Crystals that contain lanthanum: computed mean nearest-neighbour distances

The table lists the mean nearest-neighbour distances of 18 crystals that contain lanthanum, which we calculate with PBEsol in GPAW. The formula fixes the mean atomic mass, so this column is not a calculated result.

| crystal | structure | mean nearest-neighbour distance (Å) | mean atomic mass (u) |
|---|---|---|---|
| LaMg | CsCl type | 3.384 | 81.61 |
| LaSb2 | Cmcm | 3.159 | 127.48 |
| La2In8Ir | P4/mmm | 3.042 | 126.24 |
| La3Ir2 | R-3 | 2.922 | 160.23 |
| La2Cd3Pt3 | Amm2 | 2.871 | 150.04 |
| LaGaIn | P-6m2 | 2.870 | 107.82 |
| La2IrSn4 | Amm2 | 2.859 | 134.98 |
| LaPt2GeSn | Pmm2 | 2.707 | 144.08 |
| RbLaSi4 | Pmmm | 2.686 | 56.12 |
| LaPd2Ge2 | I4/mmm | 2.669 | 99.40 |
| LaFe2P2 | I4/mmm | 2.376 | 62.51 |
| LaSO | Cmce | 2.285 | 62.32 |
| LaCrO3 | cubic perovskite | 2.085 | 47.78 |
| LaVO3 | Imma | 2.059 | 47.57 |
| NaLaTiO4 | I4mm | 2.058 | 39.11 |
| LaTaO4 | P2_1/c | 2.032 | 63.98 |
| LaYV2O8 | I-4m2 | 1.822 | 38.14 |
| LaLuV2O8 | I-4m2 | 1.818 | 45.31 |

LaMg gives the largest mean nearest-neighbour distance, 3.384 Å. At the other end, LaLuV2O8 gives 1.818 Å. The table shows a tendency for the mean atomic mass to increase with the mean nearest-neighbour distance. A comparison of LaMg and LaPt2GeSn runs against this tendency. LaMg has the larger mean nearest-neighbour distance of the two (3.384 Å against 2.707 Å), while its mean atomic mass (81.61 u) is lower than that of LaPt2GeSn (144.08 u). LaPt2GeSn and RbLaSi4 have nearly the same mean nearest-neighbour distance (2.707 Å and 2.686 Å), but clearly different values of the mean atomic mass (144.08 u and 56.12 u).